### Volume per atom, density and density of states near the Fermi level of crystals that contain lutetium

For 16 crystals that contain lutetium, volume per atom, density and density of states near the Fermi level were calculated with r2SCAN using the unnamed plane-wave code. The results are given below.

```
crystal      structure  volume per atom (Å³)  density (g/cm³)  DOS within 0.2 eV of the Fermi level (states/eV per atom)
Lu2Sc6CN         Fm-3m                  20.2              5.3                                                      1.671
LuNi2Ge2        I4/mmm                  15.4              9.4                                                      0.602
LuAg         CsCl type                  22.1             10.6                                                      0.542
LuYIn2         Heusler                  25.6              8.0                                                      0.532
LuYCu2         Heusler                  19.9              8.2                                                      0.501
LuNi2B2C        I4/mmm                  10.4              8.7                                                      0.473
Lu2AlSi2          Immm                  18.9              7.6                                                      0.429
LuIn3       Cu3Au type                  23.7              9.1                                                      0.407
LuYTi2O6        P4/mmm                  11.4              6.6                                                      0.368
LuGe2             Cmmm                  20.0              8.8                                                      0.340
LuGa5Co         P4/mmm                  16.3              8.5                                                      0.252
LuZrN2            R-3m                  12.5              9.7                                                      0.233
LuCu2Si2        I4/mmm                  15.0              7.9                                                      0.188
LuNiBC          P4/nmm                  11.3              9.4                                                      0.171
LuAuSn          P6_3mc                  22.7             12.0                                                      0.115
LuPtBi    half-Heusler                  24.2             13.2                                                      0.049
```

The largest value of volume per atom is found for LuYIn2, the smallest for LuNi2B2C. The two values are 25.6 Å³ and 10.4 Å³. From these data, no systematic connection between volume per atom and density can be stated. The density follows from two quantities: mean atomic mass and volume per atom. Dividing the first, in u, by the second, in Å³, and multiplying by 1.6605 yields the density in g/cm³. Lu2Sc6CN and LuGe2 have nearly the same volume per atom (20.2 Å³ and 20.0 Å³) but clearly different densities (5.3 g/cm³ and 8.8 g/cm³).